This table contains calculated maximum zone-centre phonon frequency without LO shift and minimum direct gap for 17 crystals of space group Cm. Method: r2SCAN. Code: unnamed code.

| crystal | max. phonon at Γ, no LO shift (cm⁻¹) | minimum direct gap (eV) |
|---|---|---|
| ZnGaAgSe3 | 266.3 | 0.59 |
| Sc2NbSbO8 | 868.5 | 4.16 |
| AlGaIn2As4 | 350.3 | 0.70 |
| ScInO3 | 667.0 | 3.16 |
| NbGa2SbO8 | 923.8 | 3.44 |
| YAlGa4N6 | 751.8 | 2.72 |
| Ti2SnPb3O9 | 793.4 | 3.03 |
| ZnCd3HgTe5 | 170.7 | 0.82 |
| AlGaInP3 | 428.4 | 2.02 |
| CaMg2ZnCd2O6 | 593.1 | 1.78 |
| Zn2CdTe2S | 291.5 | 1.19 |
| AlGa4InN6 | 708.2 | 2.11 |
| BaSrTi2O6 | 752.0 | 2.87 |
| CaCu2SnSe3S | 329.3 | 0.76 |
| Sc3AlBN5 | 1173.8 | 1.59 |
| ZnAu2SnSe3S | 314.4 | 0.17 |
| Al6SbAs3P2 | 410.2 | 1.93 |

A higher maximum zone-centre phonon frequency without LO shift mostly goes with a larger minimum direct gap in these crystals. An exception is Sc3AlBN5: its maximum zone-centre phonon frequency without LO shift is higher than that of ScInO3 (1173.8 cm⁻¹ against 667.0 cm⁻¹), yet its minimum direct gap is smaller (1.59 eV against 3.16 eV).

Such calculations leave open whether all of these crystals can be made. A part of them exists only on paper.